### Comparing titanium vacancies by defect formation energy and density of states near the Fermi level

The table below lists the defect formation energy and density of states near the Fermi level of 10 titanium vacancies, all calculated with PBEsol in Quantum ESPRESSO 7.5.

| crystal | crystal structure | defect | defect formation energy (eV) | DOS within 0.4 eV of the Fermi level (states/eV per atom) |
|---|---|---|---|---|
| TiTaAl2 | Pmmm | Ti vacancy, cell of 31 atoms | 2.1 | 0.659 |
| Hf2Ti2NbN5 | Cm | Ti vacancy (site 2 of 2), cell of 29 atoms | 2.9 | 0.328 |
| Ti5C2N3 | R-3m | Ti vacancy (site 2 of 3), cell of 39 atoms | 4.5 | 0.267 |
| HfTiCN | P4/mmm | Ti vacancy, −1% biaxial strain in the (001) plane, cell of 31 atoms | 6.0 | 0.244 |
| Ti4CN3 | R-3m | Ti vacancy (next to 3 C and 3 N), cell of 31 atoms | 5.9 | 0.313 |
| TiAlGa | I4_1md | Ti vacancy (next to 6 Al, 4 Ga and 2 Ti), cell of 23 atoms | 2.0 | 0.425 |
| ZrTi2N3 | P2/m | Ti vacancy (site 3 of 3), cell of 23 atoms | 4.5 | 0.353 |
| ZrHfTiN3 | P2/m | Ti vacancy (site 1 of 2), cell of 23 atoms | 3.7 | 0.300 |
| TiNiSi4 | R-3m | Ti vacancy, cell of 23 atoms | 2.7 | 0.327 |
| Ti3Al5 | Pmmm | Ti vacancy (next to 10 Al and 2 Ti), cell of 31 atoms | 1.0 | 0.623 |

There is a rough trend that the defect formation energy is lower where the density of states near the Fermi level is higher. The Ti vacancy in ZrTi2N3 and the Ti vacancy in TiNiSi4 go the other way. Although the density of states near the Fermi level of the Ti vacancy in ZrTi2N3 (0.353 states/eV per atom) is higher than that of the Ti vacancy in TiNiSi4 (0.327 states/eV per atom), the defect formation energy of the Ti vacancy in ZrTi2N3 (4.5 eV) is higher than that of the Ti vacancy in TiNiSi4 (2.7 eV). The density of states near the Fermi level ranges from 0.244 states/eV per atom for the Ti vacancy in HfTiCN up to 0.659 states/eV per atom for the Ti vacancy in TiTaAl2.

The defect energies refer to neutral defects, with atoms taken from or given to the pure elements.